All values of maximum shift of a host atom, outward shift of the neighbours and defect formation energy in the table refer to 18 point defects in crystals that contain boron and were computed with UPET 0.3.1 at the PET-OMat-S level.

\begin{tabular}{lrrrrr}
\hline
crystal & crystal structure & defect & max. shift of a host atom (Å) & mean outward shift of neighbours (Å) & defect formation energy (eV) \\
\hline
Cu4BN2Cl & P4/mmm & B vacancy, cell of 31 atoms & 0.73 & 0.734 & 1.56 \\
NaPt3B & P6/mmm & Na vacancy (14-fold site), cell of 29 atoms & 0.46 & -0.056 & 1.53 \\
AlBP2 & R3m & Al vacancy, cell of 27 atoms & 0.46 & -0.322 & 2.42 \\
GaBAsP & P3m1 & As-on-B antisite, cell of 36 atoms & 0.43 & 0.370 & 0.57 \\
B8PN7 & Cm & B vacancy (site 3 of 8), cell of 47 atoms & 0.26 & 0.206 & 5.61 \\
GaBO3 & R-3c & B-on-Ga antisite, cell of 40 atoms & 0.23 & -0.059 & 1.28 \\
AlB4P2N3 & Cm & Al-on-P antisite (4-fold site), cell of 30 atoms & 0.18 & 0.130 & 1.57 \\
Ni2B & I4/mcm & Ni vacancy, cell of 23 atoms & 0.14 & -0.029 & 1.51 \\
LaAl2Ru2B & P4/mmm & B vacancy, cell of 23 atoms & 0.14 & 0.073 & 1.78 \\
MgAl3B8 & Pmmm & Al vacancy (site 1 of 2), cell of 47 atoms & 0.12 & 0.018 & 0.48 \\
NbFeB & P-62m & B vacancy (6-fold site), cell of 26 atoms & 0.12 & 0.093 & 2.25 \\
TiNbB2 & Amm2 & Ti vacancy, cell of 27 atoms & 0.10 & 0.044 & 4.68 \\
ZrTaB2 & R-3m & Ta vacancy, cell of 27 atoms & 0.08 & -0.054 & 7.50 \\
LaB4C2 & Amm2 & La vacancy, cell of 27 atoms & 0.07 & -0.010 & 1.97 \\
Co23B6 & Fm-3m & B vacancy, cell of 28 atoms & 0.05 & -0.040 & 1.00 \\
Ti2SnB & P6\_3/mmc & Ti vacancy, cell of 31 atoms & 0.04 & 0.022 & 5.00 \\
MnCoB2 & I-4m2 & Co-on-Mn antisite, cell of 32 atoms & 0.03 & 0.000 & 0.52 \\
FeCoB & Fmmm & Co-on-Fe antisite, cell of 36 atoms & 0.02 & -0.004 & 0.06 \\
\hline
\end{tabular}

The outward shift of the neighbours does not follow the maximum shift of a host atom in any evident way across this set. The 3 crystals that contain nitrogen have a mean outward shift of the neighbours of 0.357 Å, while the remaining ones average 0.003 Å. We treat the defects as neutral and give their energies for the exchange of atoms with the pure elements.